## Crystals of space group P-3m1 that contain tellurium compared by lattice parameter a and density

Using VASP and rev-vdW-DF2, I worked out the lattice parameter a and density of 11 crystals of space group P-3m1 that contain tellurium. The results are gathered in the table. No calculation lies behind the mean atomic mass. The formula fixes it.

| crystal | a (Å) | mean atomic mass (u) | density (g/cm³) |
|---|---|---|---|
| CdPbTe2 | 4.48 | 144 | 6.6 |
| HfTeS | 3.68 | 113 | 7.2 |
| Ga2GeSb2Te7 | 4.19 | 112 | 6.4 |
| In2TeSe | 4.21 | 109 | 5.5 |
| ScInGe2Te5 | 4.15 | 105 | 6.0 |
| Ge2As2Te5 | 4.15 | 104 | 6.2 |
| Zr2Te3S | 3.82 | 100 | 5.9 |
| Ti2Ge2Te5 | 3.80 | 98 | 6.3 |
| Ga4GeTe6S | 4.02 | 96 | 6.1 |
| Mo3Te2Se4 | 3.36 | 95 | 7.2 |
| MoTeS | 3.35 | 85 | 6.6 |

The lattice parameters a range from 3.35 Å for MoTeS up to 4.48 Å for CdPbTe2. I see a general tendency for the lattice parameter a to be larger when the mean atomic mass is higher. It is a tendency, not a law.

The tendency does not hold for HfTeS compared with Ge2As2Te5. Although the mean atomic mass of HfTeS is higher (113 u against 104 u), its lattice parameter a, 3.68 Å, is smaller than the 4.15 Å of Ge2As2Te5. Averaging the lattice parameter a gives 3.72 Å for the 4 crystals that contain sulfur and 4.05 Å for all the others.